Crystals that contain platinum: density of states near the Fermi level, density, Fermi velocity and volume per atom

In this exercise we look at 10 crystals that contain platinum. For each one, the density of states near the Fermi level, density, Fermi velocity and volume per atom were calculated with RPBE, using GPAW 26.7.0.

| crystal | DOS within 0.2 eV of the Fermi level (states/eV per atom) | density (g/cm³) | mean Fermi velocity (×10⁵ m/s) | volume per atom (Å³) |
|---|---|---|---|---|
| NbPtRu2 (Heusler) | 1.4 | 13.03 | 2.99 | 15.616 |
| FePt (CsCl type) | 1.4 | 14.16 | 3.06 | 14.710 |
| Fe3Pt (Cu3Au type) | 1.1 | 11.13 | 2.82 | 13.522 |
| VNiPt (Imm2) | 0.9 | 12.55 | 3.38 | 13.437 |
| HfPt (CsCl type) | 0.8 | 16.42 | 5.97 | 18.884 |
| NbNiPt (Imm2) | 0.7 | 12.85 | 4.23 | 14.931 |
| NiPtMo (Imm2) | 0.7 | 13.66 | 3.96 | 14.175 |
| ScPt (CsCl type) | 0.6 | 10.83 | 6.89 | 18.409 |
| PtBi (NiAs type) | 0.5 | 13.93 | 8.36 | 24.084 |
| PtSb (NiAs type) | 0.5 | 12.07 | 7.48 | 21.789 |

As a rule, volume per atom and Fermi velocity move together in this table. A larger volume per atom tends to come with a higher Fermi velocity, though not in every case. An exception appears with NbPtRu2 and NiPtMo. Although NbPtRu2 has the larger volume per atom (15.616 Å³ against 14.175 Å³), its Fermi velocity of 2.99 ×10⁵ m/s is lower than the 3.96 ×10⁵ m/s of NiPtMo.